# Survey of density of states near the Fermi level, formation energy and mean nearest-neighbour distance in crystals that contain silicon

For 8 crystals that contain silicon, the density of states near the Fermi level, formation energy and mean nearest-neighbour distance were calculated with PBEsol in SIESTA 5.4.2. The results follow.

```
crystal     structure  DOS within 0.2 eV of the Fermi level (states/eV per atom)  formation energy (eV/atom)  mean nearest-neighbour distance (Å)
Ni3PtSi4           Pm                                                        0.3                       −0.60                               2.3023
HfTi2NiSi4         Pm                                                        0.6                       −0.60                               2.4279
ZnIn2SiO6      P4/mmm                                                        0.1                       −1.54                               1.9517
Pt6Si2Ge         Fmmm                                                        0.3                       −0.57                               2.4775
CaAg2SiO4       I-42m                                                        0.0                       −1.85                               1.9119
NiSi             Pnma                                                        0.3                       −0.58                               2.2699
Si3Sn            Pmma                                                        0.2                        0.09                               2.4268
CdSi2            R-3m                                                        0.3                        0.27                               2.5608
```

- Crystals with a higher formation energy tend to have a larger mean nearest-neighbour distance as well.
- The trend does not hold for NiSi against HfTi2NiSi4. Although NiSi has a higher formation energy, −0.58 eV/atom compared with −0.60 eV/atom, its mean nearest-neighbour distance of 2.2699 Å is smaller than the 2.4279 Å of HfTi2NiSi4.
- No crystal in the table exceeds the formation energy of CdSi2, which is 0.27 eV/atom. None falls below that of CaAg2SiO4, which is −1.85 eV/atom.